## Computed minimum direct gap, mean nearest-neighbour distance, effective hole mass and effective electron mass for crystals that contain gallium

Below are 13 crystals that contain gallium. For each one the table gives the minimum direct gap, mean nearest-neighbour distance, effective hole mass and effective electron mass, as calculated with PBEsol in VASP.

\begin{tabular}{lrrrrr}
\hline
crystal & structure & minimum direct gap (eV) & mean nearest-neighbour distance (Å) & hole mass (mₑ) & electron mass (mₑ) \\
\hline
KGaSiO4 & P6\_3 & 4.07 & 1.843 & 2.517 & 0.465 \\
LiGaSiO4 & C2/m & 3.54 & 1.737 & 1.628 & 0.411 \\
GaBiO3 & R3c & 3.26 & 2.015 & 1.504 & 0.608 \\
YAl6GaN8 & Pm & 3.26 & 1.911 & 3.140 & 0.282 \\
Sc4AlGa3N8 & P3m1 & 2.34 & 1.989 & 3.477 & 0.292 \\
Al4Ga3InN8 & Cm & 2.06 & 1.915 & 0.771 & 0.231 \\
YGa2N3 & P3m1 & 1.44 & 1.991 & 1.025 & 0.159 \\
Ga2InAsP2 & Cm & 0.81 & 2.398 & 0.136 & 0.060 \\
Ga3AlAs4 & I-42m & 0.78 & 2.453 & 0.114 & 0.049 \\
Ga6InN7 & R3m & 0.70 & 1.951 & 0.505 & 0.126 \\
Ga2Se2S & Cm & 0.65 & 2.348 & 0.752 & 0.144 \\
GaAgSeS & I2\_12\_12\_1 & 0.64 & 2.377 & 0.245 & 0.090 \\
Ga5As4P & R3m & 0.62 & 2.419 & 0.098 & 0.042 \\
\hline
\end{tabular}

On the whole, mean nearest-neighbour distance and effective hole mass pull in opposite directions here: where the mean nearest-neighbour distance is larger, the effective hole mass is usually smaller. Exceptions exist. Take GaBiO3: its mean nearest-neighbour distance, 2.015 Å, is larger than that of Ga6InN7, 1.951 Å. Yet its effective hole mass, 1.504 mₑ, is larger than that of Ga6InN7, 0.505 mₑ. A similar mean nearest-neighbour distance does not guarantee a similar effective hole mass. For YAl6GaN8 the values are 1.911 Å and 3.140 mₑ, for Al4Ga3InN8 they are 1.915 Å and 0.771 mₑ. At the top end of the mean nearest-neighbour distance range sits Ga3AlAs4 with 2.453 Å, and at the bottom end sits LiGaSiO4 with 1.737 Å.